# Sheets that contain bromine: band gap and electron affinity from calculation

Each of the 11 sheets that contain bromine in this table has its band gap and electron affinity from a PBE+D3(BJ) calculation run in the unnamed code.

| crystal | form | band gap (eV) | electron affinity (eV) |
|---|---|---|---|
| CaHBr | 3 layers | 4.0 | 2.8 |
| AlBr3 | 3 layers | 3.7 | 3.2 |
| LiBiBr2Cl2 | single layer | 3.1 | 3.7 |
| AuBr | 5 layers | 1.6 | 3.7 |
| HfBrN | 3 layers | 2.1 | 4.0 |
| IrBr3 | 2 layers | 1.6 | 4.0 |
| CdBr2 | turned 180°, Br over Br | 3.1 | 4.1 |
| CaCdBr4 | 2 layers | 3.2 | 4.1 |
| Nb2SeS3Br4 | 3 layers | 1.2 | 4.2 |
| CrBr2 | 2 layers | 0.3 | 4.4 |
| NaLiNb2Br12 | single layer | 1.5 | 5.2 |

No other crystal in the table reaches the band gap of CaHBr, 4.0 eV, and none falls below that of CrBr2, 0.3 eV. As a rule, though not without exceptions, the band gap is smaller where the electron affinity is larger. The rule does not hold for every pair. CaCdBr4 has a larger electron affinity than AuBr (4.1 eV against 3.7 eV), yet a larger band gap (3.2 eV against 1.6 eV). CdBr2 and IrBr3 likewise do not follow the rule. The electron affinity of CdBr2 is 4.1 eV and thus larger than that of IrBr3 at 4.0 eV, whereas the band gap of CdBr2, 3.1 eV, is larger than that of IrBr3, 1.6 eV.